Calculated maximum zone-centre phonon frequency without LO shift, Poisson's ratio, elastic constant C12 and density for crystals of two elements

This entry collects maximum zone-centre phonon frequency without LO shift, Poisson's ratio, elastic constant C12 and density of 9 crystals of two elements, each obtained with PBEsol in VASP 6.6.1.

```
crystal	structure	max. phonon at Γ, no LO shift (cm⁻¹)	Poisson's ratio	C12 (GPa)	density (g/cm³)
BeH2	rutile	1747.4	0.188	59.0	1.1
SiSn	zinc blende	343.4	0.242	43.4	4.5
KO	P6_3/mmc	807.7	0.281	45.1	2.6
Ge2C	I4_1/amd	592.9	0.308	116.6	5.8
HfW2	cubic Laves	276.2	0.318	180.2	16.9
ZrW2	cubic Laves	267.3	0.325	175.8	14.0
MgS	R3m	370.7	0.360	49.8	2.1
NiW3	Cu3Au type	227.2	0.361	271.9	17.6
Ta2Mo	I4/mmm	212.1	0.380	163.9	15.1
```

Crystals with a higher density mostly have a lower maximum zone-centre phonon frequency without LO shift, though not without exception. KO and MgS go against this tendency: KO has the higher density (2.6 g/cm³ against 2.1 g/cm³), yet its maximum zone-centre phonon frequency without LO shift is higher (807.7 cm⁻¹ against 370.7 cm⁻¹). The maximum zone-centre phonon frequency without LO shift of BeH2, 1747.4 cm⁻¹, is the highest maximum zone-centre phonon frequency without LO shift listed, while that of Ta2Mo, 212.1 cm⁻¹, is the lowest maximum zone-centre phonon frequency without LO shift.